### Change in volume per atom and distance to the site's neighbours of point defects in crystals that contain tin from calculation

For 12 point defects in crystals that contain tin, the table reports change in volume per atom and distance to the site's neighbours. All entries come from PET-OMat-S calculations run in UPET.

| crystal | crystal structure | defect | change in volume (%) | mean distance to neighbours (Å) |
|---|---|---|---|---|
| AuSn | NiAs type | 25% Ti | −4.883 | 2.843 |
| Sn | diamond | 6.25% Fe | −3.985 | 2.613 |
| GeSn | R-3m | Ta-doped, cell of 28 atoms | −0.758 | 2.620 |
| Si5SnN8 | Pm | 6.25% O | −0.531 | 1.758 |
| Si2Ge13Sn | P3m1 | P-doped, cell of 48 atoms | −0.387 | 2.498 |
| Cu2ZnSnSe4 | I-42m | Ni-doped, cell of 32 atoms | −0.379 | 2.357 |
| Sn5Se7 | C2/m | 6.67% Bi | −0.219 | 2.812 |
| Ge2SnN4 | Cc | Al-doped, cell of 28 atoms | −0.078 | 1.920 |
| Ge5Sn3 | P3m1 | 16.7% In | 0.030 | 2.709 |
| SiGe5Sn2 | P3m1 | 25% Sb | 1.037 | 2.718 |
| Sc2Au2GeSn | P-4m2 | 12.5% Pb | 3.771 | 3.002 |
| Al4SnO8 | C2/m | 12.5% Pb | 8.105 | 2.297 |

Sc2Au2GeSn with 12.5% Pb has the largest distance to the site's neighbours in the table, at 3.002 Å, and Si5SnN8 with 6.25% O the smallest, at 1.758 Å. No clear relation between change in volume per atom and distance to the site's neighbours appears in this table.